### Maximum atomic spin moment, maximum gap near the Fermi level and distance to the site's neighbours for a set of tungsten-doped crystals

For 10 tungsten-doped crystals, the maximum atomic spin moment, maximum gap near the Fermi level and distance to the site's neighbours were calculated with r2SCAN using the unnamed code. The values are given below.

```
crystal    crystal structure                     defect  max. spin moment of an atom (μB)  max. gap near the Fermi level (eV)  mean distance to neighbours (Å)
MgSe             zinc blende  W-doped, cell of 54 atoms                               2.5                               1.515                           2.5786
CuInS2                 I-42d  W-doped, cell of 40 atoms                               0.6                               0.302                           2.3123
YVO4                  I4_1/a  W-doped, cell of 24 atoms                               0.4                               2.946                           1.7888
Cu2ZnSnS4              I-42m  W-doped, cell of 40 atoms                               1.1                               0.207                           2.3140
GaP              zinc blende  W-doped, cell of 32 atoms                               0.5                               0.554                           2.3432
BiVO4                 I4_1/a  W-doped, cell of 24 atoms                               0.4                               2.158                           1.8170
Nb2Cu3O8                 P-1  W-doped, cell of 26 atoms                               0.7                               0.961                           1.9508
PbTe               rock salt  W-doped, cell of 32 atoms                               2.7                               0.369                           2.9123
ZnSnP2                 I-42d  W-doped, cell of 32 atoms                               1.0                               0.398                           2.3676
LaVO4                 P2_1/c  W-doped, cell of 24 atoms                               0.7                               2.974                           1.8051
```

A larger maximum atomic spin moment mostly goes together with a larger distance to the site's neighbours in this table. Exceptions exist, such as W-doped Nb2Cu3O8 compared with W-doped GaP. The maximum atomic spin moment of W-doped Nb2Cu3O8 (0.7 μB) is larger than that of W-doped GaP (0.5 μB), but its distance to the site's neighbours (1.9508 Å) is smaller than 2.3432 Å. Averaged over the 4 crystals that contain oxygen, the maximum atomic spin moment comes to 0.6 μB, while the other crystals give a mean of 1.4 μB.